Table of density, Poisson's ratio and bulk modulus for crystals that contain barium

For 7 crystals that contain barium, we calculated the density, Poisson's ratio and bulk modulus with PBE, using VASP, and collect the results in the following table.

```
crystal,structure,density (g/cm³),Poisson's ratio,bulk modulus (GPa)
BaMg2P2,P-3m1,3.24,0.20,51
BaCaSn2O6,Fm-3m,6.04,0.24,141
BaSrZrTiO6,Pmmm,5.57,0.25,158
Ba2ZrTaO6,P4/mmm,7.29,0.27,162
BaSr,CsCl type,3.17,0.27,10
BaZnSbF,P4/nmm,5.77,0.36,41
Ba2CaWO6,I4/m,6.50,0.41,111
```

Looking down the table, one sees that the density mostly follows the bulk modulus: crystals with a higher bulk modulus usually have a higher density. The trend does not hold for BaSrZrTiO6 and Ba2CaWO6. Although BaSrZrTiO6 has the higher bulk modulus of the two (158 GPa against 111 GPa), its density is lower than that of Ba2CaWO6 (5.57 g/cm³ against 6.50 g/cm³). The 4 crystals that contain oxygen have a mean density of 6.35 g/cm³, compared with 4.06 g/cm³ for the remaining crystals.